Table of calculated formation energies: crystals that contain mercury

The table reports formation energies for 14 crystals that contain mercury. These values were not measured but calculated, with PBEsol in Quantum ESPRESSO 7.5. Unlike the other quantities, the mean atomic mass was not calculated but derived from the formula.

| crystal | formation energy (eV/atom) | mean atomic mass (u) |
|---|---|---|
| Ba2HgO3 (C2/c) | -1.886 | 87 |
| MgCd3HgS5 (R3m) | -0.694 | 72 |
| Cd4HgSe5 (R3m) | -0.482 | 105 |
| Zn5HgTe3S3 (P3m1) | -0.433 | 84 |
| CdHgS2 (P-4m2) | -0.401 | 94 |
| MgHg5S6 (P3m1) | -0.380 | 102 |
| HgCdSe2 (R3m) | -0.372 | 118 |
| SrHg2As2 (I4/mmm) | -0.367 | 128 |
| Hg7Se2S5 (R3m) | -0.178 | 123 |
| AgAu3Hg4Te4I4 (Pm) | -0.162 | 157 |
| Hg4TeSeS2 (P1) | -0.150 | 134 |
| Zr3Nb3Hg2 (R-3) | -0.104 | 119 |
| HgBiS2 (P3m1) | -0.038 | 118 |
| Hg3P2 (P4_2/nmc) | 0.203 | 133 |

The formation energy is highest for Hg3P2 (0.203 eV/atom) and lowest for Ba2HgO3 (-1.886 eV/atom). In most cases, the formation energy is higher where the mean atomic mass is higher. Counter to the trend, SrHg2As2 shows a formation energy of -0.367 eV/atom, which is lower than the -0.038 eV/atom found for HgBiS2, even though SrHg2As2 has the higher mean atomic mass (128 u against 118 u). Whether all of these crystals can be made is not shown by calculations of this kind, and several exist only on paper.